Point defects in crystals that contain molybdenum: distance to the site's neighbours and change in volume per atom

Here we look at 9 point defects in crystals that contain molybdenum. Their distance to the site's neighbours and change in volume per atom were calculated with PBE+D3(BJ), using the unnamed code, and are given in the table.

| crystal | crystal structure | defect | mean distance to neighbours (Å) | change in volume (%) |
|---|---|---|---|---|
| VMoS4 | P-6m2 | Fe-doped, cell of 24 atoms | 2.282 | -1.353 |
| Mo4SeS7 | P3m1 | Fe-doped, cell of 48 atoms | 2.376 | -0.308 |
| WMoS4 | P-6m2 | 25% Sc, −0.5% biaxial strain in the (0001) plane | 2.455 | -0.649 |
| MoSeS | R3m | 6.25% Cl, −3% biaxial strain in the (0001) plane | 2.461 | 0.417 |
| WMoSe2S2 | Pm | Ta-doped, cell of 24 atoms | 2.496 | 0.409 |
| TiReMo2S8 | Pmm2 | Se-doped, cell of 24 atoms | 2.527 | 1.253 |
| ReMoSe2S2 | Cm | As-doped, cell of 24 atoms | 2.555 | 0.341 |
| Ta2Mo2Te3S5 | Cm | Br-doped, cell of 24 atoms | 2.644 | 1.570 |
| TiPdMoS6 | Cm | Sb-doped, cell of 27 atoms | 2.829 | 1.567 |

The largest distance to the site's neighbours we found belongs to Sb-doped TiPdMoS6, at 2.829 Å. The smallest belongs to Fe-doped VMoS4, at 2.282 Å. In general, the distance to the site's neighbours and the change in volume per atom go up together, although not in every case. As-doped ReMoSe2S2 and MoSeS with 6.25% Cl depart from this pattern. The distance to the site's neighbours is larger for As-doped ReMoSe2S2 (2.555 Å) than for MoSeS with 6.25% Cl (2.461 Å), yet the change in volume per atom of As-doped ReMoSe2S2, at 0.341 %, is smaller than the 0.417 % found for MoSeS with 6.25% Cl.